# Films with (100) faces: surface energy, electron affinity and band gap

This entry holds the surface energy, electron affinity and band gap of 11 films with (100) faces, as calculated with PBEsol in Quantum ESPRESSO.

```
crystal	crystal structure	film	surface energy (J/m²)	electron affinity (eV)	band gap (eV)
AlIn2Cu3O6(100)	C2/m	7.0 Å	1.8	5.47	0.175
Al5As4P(100)	I-4m2	4.0 Å	0.7	3.77	1.878
ZrO2(100)	C2/m	12.6 Å	0.9	2.88	4.307
ZrTiO4(100)	Pmma	5.8 Å	0.8	4.25	2.205
Ga2InP3(100)	I-4m2	5.9 Å	0.8	4.96	0.236
Ga3As2P(100)	Imm2	4.0 Å	0.6	3.74	1.587
Sr2HfTiO6(100)	I4/m	8.4 Å	1.2	3.13	3.021
LiGaO2(100)	Pna2_1	5.4 Å	1.0	2.56	3.398
Al3In2As5(100)	I-4m2	8.3 Å	0.7	4.17	0.954
B3Sb2As(100)	Imm2	7.2 Å	1.4	4.70	0.258
Nb2SeCO2(100)	P2_1	10.9 Å	0.5	5.85	0.607
```

Of all entries, ZrO2(100) shows the largest band gap (4.307 eV) and AlIn2Cu3O6(100) the smallest (0.175 eV). In most pairs of crystals, the one with the larger band gap has the smaller electron affinity. Compare ZrTiO4(100) and Ga3As2P(100): band gap 2.205 eV and 1.587 eV, electron affinity 4.25 eV and 3.74 eV. Here the crystal with the larger band gap has the larger electron affinity, against the trend.